Crystals of space group P4/mmm and their calculated elastic constant C33 and elastic constant C12

The following values are calculated, not measured: elastic constant C33 and elastic constant C12 for 16 crystals of space group P4/mmm, obtained with SevenNet-l3i5 in SevenNet 0.13.0.

```
crystal     C33 (GPa)  C12 (GPa)
HfTaC2         601.64        236
WMoN2          428.49        476
SrZrAl2O6      353.31        142
Al4Fe2CoRh     338.03        171
La2ScAlO6      323.45        109
Ba2HfReO6      293.15        118
BaCaSn2O6      272.57         86
Nb2CuPt        258.24        183
NbSnPb2O6      257.61        115
CrAl5CuW       250.05        167
NaLaRu2O6      248.02         94
Sr2NbAlO6      231.71        101
Ba2TiMnO6      215.21         92
Sr2NbPbO6      203.02         57
BaCaFe2O6      181.87         91
Cd2TeS         106.28         47
```

There is a general tendency for the elastic constant C12 to be higher in crystals whose elastic constant C33 is higher, with some departures. An exception is La2ScAlO6: its elastic constant C33 (323.45 GPa) is higher than that of CrAl5CuW (250.05 GPa), yet its elastic constant C12 (109 GPa) is lower than that of CrAl5CuW (167 GPa). The elastic constant C33 ranges from 106.28 GPa for Cd2TeS to 601.64 GPa for HfTaC2.